# Crystals of space group F-43m: density and volume per atom

The density and volume per atom in this table came from PBE calculations run in VASP, one for each of the 12 crystals of space group F-43m.

```
crystal    density (g/cm³)  volume per atom (Å³)
W2MoC4               10.62                  11.4
KBaCeBiO6             6.22                  16.6
TiOs4Sb              15.34                  16.8
NbInS4                5.04                  18.4
TaGa2                 9.41                  18.9
PtSiGe4               7.50                  19.0
AlAs4                 4.59                  23.6
Ga5N                  4.24                  23.6
Na4IN                 2.60                  24.8
BiTe5                 7.73                  30.3
Na2Sb5                3.22                  48.2
Tl2I5                 3.66                  67.6
```

Tl2I5 stood out with the largest volume per atom of the set, 67.6 Å³, and W2MoC4 with the smallest volume per atom, 11.4 Å³. When we lined up volume per atom against density, the crystals with a larger volume per atom mostly had a lower density, though not in every case. An exception we marked was TaGa2. Its volume per atom of 18.9 Å³ was larger than the 16.6 Å³ of KBaCeBiO6, but its density of 9.41 g/cm³ came out higher than the 6.22 g/cm³ of KBaCeBiO6. The higher density of TaGa2 over KBaCeBiO6 came entirely from mass. Its atoms averaged 106.80 u, against 62.15 u for KBaCeBiO6, which more than made up for the larger volume per atom. For KBaCeBiO6 and TiOs4Sb the volume per atom was practically the same (16.6 Å³ and 16.8 Å³), while the density was not, with 6.22 g/cm³ for KBaCeBiO6 and 15.34 g/cm³ for TiOs4Sb. The densities from PBE were probably slightly low, since PBE usually gives volumes slightly larger than measured.